# Results for crystals with the Heusler structure: formation energy and lattice parameter a

The table below lists formation energy and lattice parameter a for 9 crystals with the Heusler structure, all calculated with PET-OMat-S in UPET.

```
crystal  formation energy (eV/atom)  a (Å)
NdSmZn2                       -0.33  7.320
NaLi2Bi                       -0.48  7.013
ErYCu2                        -0.26  6.898
NaLi2Sb                       -0.58  6.834
Zr2TiAl                       -0.15  6.830
InAuPd2                       -0.41  6.504
NaLi2As                       -0.60  6.433
Zn2AuPd                       -0.39  6.250
ZnNi2C                         0.85  5.461
```

We could not find any clear link between formation energy and lattice parameter a in these results.